**Results for crystals that contain oxygen: volume per atom, density and band gap**

The volume per atom, density and band gap of 13 crystals that contain oxygen were computed at the r2SCAN level with the unnamed code. The table below gives the results. The mean atomic mass in the table was not a calculated result but followed from the formula.

| crystal | volume per atom (Å³) | mean atomic mass (u) | density (g/cm³) | band gap (eV) |
|---|---|---|---|---|
| Sb2SeO2 (I4/mmm) | 17.0 | 71 | 6.94 | 0.3 |
| BaSn2PbO6 (Amm2) | 13.9 | 68 | 8.09 | 1.8 |
| ZrTiPb2O6 (Pmm2) | 13.8 | 65 | 7.79 | 2.7 |
| Ba3Zr2PbO9 (P-3m1) | 15.1 | 63 | 6.92 | 3.4 |
| TiIr2WO8 (Immm) | 10.8 | 62 | 9.51 | 0.0 |
| HfTiW2O8 (P2/m) | 11.5 | 60 | 8.72 | 0.0 |
| BaSrCuO3 (Pmmn) | 15.7 | 56 | 5.93 | 0.0 |
| BaZrO3 (P6_3/mmc) | 15.5 | 55 | 5.94 | 3.7 |
| Ba2TiSnO6 (Amm2) | 13.6 | 54 | 6.55 | 2.8 |
| Si3Sn9O16 (C222) | 14.4 | 50 | 5.81 | 1.5 |
| YCuO2 (P6_3/mmc) | 15.3 | 46 | 5.00 | 3.0 |
| ZrMoO5 (Pm) | 13.6 | 38 | 4.67 | 1.2 |
| Ga2O3 (P6_3/mmc) | 10.2 | 37 | 6.11 | 2.9 |

TiIr2WO8 had the highest density, at 9.51 g/cm³, and ZrMoO5 the lowest, at 4.67 g/cm³. A higher density tended to go with a higher mean atomic mass.

An exception appeared between TiIr2WO8 and Sb2SeO2. The density was 9.51 g/cm³ for TiIr2WO8 and 6.94 g/cm³ for Sb2SeO2, but the mean atomic mass was 62 u and 71 u, so the mean atomic mass of TiIr2WO8 was lower. Although its atoms were heavier on average, Sb2SeO2 had the lower density of the two. This followed from its larger volume per atom (17.0 Å³ for Sb2SeO2, 10.8 Å³ for TiIr2WO8), since density is mean atomic mass over volume per atom. Ga2O3 and Si3Sn9O16 did not follow the tendency either. Although Ga2O3 had the higher density, 6.11 g/cm³ to 5.81 g/cm³, its mean atomic mass of 37 u was lower than the 50 u found for Si3Sn9O16. Si3Sn9O16 was less dense than Ga2O3 even though its atoms were heavier. The reason was that they took up more room, with a volume per atom of 14.4 Å³ against 10.2 Å³. Density is the mean atomic mass divided by the volume per atom, so the extra room more than offset the heavier atoms. For the 4 entries that contain titanium, the mean density came to 8.14 g/cm³. For the others it came to 6.16 g/cm³.